# The in-plane Young's modulus and mean nearest-neighbour distance of single layers

Using rVV10 in the unnamed plane-wave code, we obtain the in-plane Young's modulus and mean nearest-neighbour distance of 6 single layers. The table below lists the results.

```
crystal      in-plane Young's modulus (N/m)  mean nearest-neighbour distance (Å)
GeSb2Te3Se                             73.8                                2.964
Sc2SnTe2Se2                            89.7                                2.836
GeBi2Te2Se2                            68.7                                2.957
SnBi2Te2Se2                            68.4                                3.023
Sc2GeTe3Se                             81.2                                2.828
Sc2GeTe2Se2                            84.6                                2.764
```

The mean nearest-neighbour distance ranges from 2.764 Å for Sc2GeTe2Se2 to 3.023 Å for SnBi2Te2Se2. On the whole, the mean nearest-neighbour distance falls as the in-plane Young's modulus rises, with some exceptions. The tendency does not hold for GeSb2Te3Se and GeBi2Te2Se2. With 73.8 N/m against 68.7 N/m, GeSb2Te3Se has the higher in-plane Young's modulus, yet its mean nearest-neighbour distance is larger: 2.964 Å against 2.957 Å.